**Crystals that contain gallium: maximum zone-centre phonon frequency without LO shift and shear modulus**

The table lists the maximum zone-centre phonon frequency without LO shift and shear modulus of 9 crystals that contain gallium, calculated with PET-MAD-S 1.6+D3(BJ) in UPET. The column of mean atomic mass is taken from the formula alone.

| crystal | structure | max. phonon at Γ, no LO shift (cm⁻¹) | mean atomic mass (u) | shear modulus (GPa) |
|---|---|---|---|---|
| Ga4In4Se7S | Pm | 303 | 83 | 18 |
| GaCu2BSe4 | I-4 | 521 | 65 | 37 |
| GaIn3TeSe3 | Pm | 255 | 97 | 16 |
| GaInSe2 | R3m | 267 | 86 | 18 |
| GaCuW2O8 | P2 | 830 | 52 | 51 |
| Ga2In2TeSe3 | P3m1 | 264 | 92 | 17 |
| AlGa3Bi2As2 | Cm | 343 | 100 | 33 |
| Ga2In2TeSe3 | Pm | 259 | 92 | 16 |
| GaAgTeS | R3m | 389 | 84 | 13 |

Crystals with a higher mean atomic mass mostly have a lower maximum zone-centre phonon frequency without LO shift. Compare AlGa3Bi2As2 and Ga2In2TeSe3 (P3m1): the mean atomic mass is 100 u against 92 u, so higher for AlGa3Bi2As2, but the maximum zone-centre phonon frequency without LO shift of AlGa3Bi2As2, 343 cm⁻¹, is higher than the 264 cm⁻¹ of Ga2In2TeSe3 (P3m1). At the extremes of maximum zone-centre phonon frequency without LO shift stand GaCuW2O8 with 830 cm⁻¹ and GaIn3TeSe3 with 255 cm⁻¹.